Band gap and formation energy of crystals that contain chlorine

The table below lists the band gap and formation energy of 15 crystals that contain chlorine, all calculated with PBEsol in VASP 6.6.1. These results do not tell us if all the crystals can be made in practice. Some of them have only been described on paper.

\begin{tabular}{lrrr}
\hline
crystal & structure & band gap (eV) & formation energy (eV/atom) \\
\hline
AgHgBrCl & P3m1 & 0.0 & -0.226 \\
Cs12Br5Cl3O2 & R32 & 2.1 & -1.723 \\
LiAgCl2 & Pmmn & 2.0 & -1.128 \\
Tl3Br2Cl & P-6m2 & 1.7 & -0.898 \\
K3ZnCl5 & I4/mcm & 4.2 & -1.736 \\
CsNiCl3 & P6\_3/mmc & 0.9 & -1.258 \\
Li4AsCl & R-3m & 0.3 & -0.955 \\
K3PCl6 & Fm-3m & 2.9 & -1.377 \\
Cs2AuPCl6 & P4/mmm & 0.0 & -1.092 \\
Mg2PCl & P-6m2 & 1.2 & -0.946 \\
SrHfCl2 & P-3m1 & 0.0 & -0.961 \\
Na2InCl3 & P-3m1 & 2.6 & -1.464 \\
BaClF & P4/nmm & 5.2 & -3.341 \\
Cs4ZnHgCl8 & Pm & 3.1 & -1.605 \\
Na2ScH4ClO4 & P4/nmm & 4.5 & -1.771 \\
\hline
\end{tabular}

Of all the crystals in the table, AgHgBrCl has the highest formation energy (-0.226 eV/atom) and BaClF the lowest (-3.341 eV/atom). Most of the time, the crystals whose band gap is larger are the ones whose formation energy is lower. This does not hold for Tl3Br2Cl and Cs2AuPCl6, though: the band gap of Tl3Br2Cl is larger (1.7 eV compared with 0.0 eV), yet its formation energy is higher than that of Cs2AuPCl6 (-0.898 eV/atom compared with -1.092 eV/atom).